This table covers 12 crystals that contain antimony. For each of them it gives the Poisson's ratio, minimum optical phonon frequency and density. The values come from PBEsol calculations run in VASP.

| crystal | structure | Poisson's ratio | min. optical phonon at Γ (cm⁻¹) | density (g/cm³) |
|---|---|---|---|---|
| Ca2MgSbN | P4/mmm | 0.1770 | 85.0 | 3.94 |
| Al5Sb2P3 | I-4m2 | 0.2781 | 54.2 | 3.31 |
| Ca3Ag3SbP2 | P-6 | 0.2570 | 66.2 | 5.58 |
| Nb3Sb | Pm-3n | 0.2929 | 113.2 | 9.27 |
| InAlSb2 | I-42d | 0.2809 | 45.4 | 5.03 |
| AlGaInSb3 | Cm | 0.2720 | 45.0 | 5.20 |
| ScAg2SbS4 | P2/m | 0.3788 | 26.6 | 5.46 |
| GaIn3Sb4 | P-43m | 0.2873 | 37.5 | 5.66 |
| AlIn3Sb4 | I-42m | 0.2864 | 39.5 | 5.37 |
| Na2Be2SbAs | P-6m2 | 0.2128 | 56.6 | 3.48 |
| LuPtSb | half-Heusler | 0.2950 | 140.1 | 12.15 |
| Al5SbAs3P | Cm | 0.2713 | 61.0 | 3.61 |

The highest Poisson's ratio in the table belongs to ScAg2SbS4, with 0.3788. The lowest belongs to Ca2MgSbN, with 0.1770. Where the Poisson's ratio is higher, the density is mostly higher too. InAlSb2 does not fit this pattern when set beside Ca3Ag3SbP2. Its Poisson's ratio is higher, 0.2809 against 0.2570. Its density is lower, 5.03 g/cm³ against 5.58 g/cm³. The Poisson's ratio is almost equal for Nb3Sb and GaIn3Sb4, at 0.2929 and 0.2873. The density is not. It is 9.27 g/cm³ for Nb3Sb and 5.66 g/cm³ for GaIn3Sb4. These calculations do not show whether every crystal here can be made. Some of them exist only on paper.